Using VASP with r2SCAN, the densities of states near the Fermi level were calculated for 13 crystals of three elements. The table shows the results. Structures were not relaxed with the method used here but earlier, with LDA. Mean atomic masses come straight from the formula, not from the calculations.

```
crystal             mean atomic mass (u)  DOS within 0.2 eV of the Fermi level (states/eV per atom)
HfTa2Fe (P4/mmm)                     149                                                        0.8
CuPbO2 (P4/mmm)                       76                                                        0.3
Zr2Mo3N5 (R-3m)                       54                                                        0.5
Ta3CN2 (R32)                          97                                                        0.4
ReWO6 (P4/mmm)                        58                                                        0.2
TiTaW2 (Cmm2)                        149                                                        1.0
Fe5Co3Ni2 (P4/mmm)                    57                                                        0.8
Fe3Pd4Pt (I4/mmm)                     99                                                        0.5
Ba2IrO4 (I4/mmm)                      76                                                        0.5
Pt6SiGe2 (P-62m)                     149                                                        0.2
SiGe2Pb (P2)                          95                                                        0.4
ZrGaIr4 (F-43m)                      155                                                        0.9
GaInSb2 (P3m1)                       107                                                        0.0
```

Looking at the density of states near the Fermi level column, the highest value belongs to TiTaW2 (1.0 states/eV per atom) and the lowest to GaInSb2 (0.0 states/eV per atom). Sorting by density of states near the Fermi level does not bring the mean atomic mass into any recognisable order for this set. Grouping the crystals helps here: the 3 that contain tantalum have a mean density of states near the Fermi level of 0.7 states/eV per atom, the rest a mean of 0.4 states/eV per atom.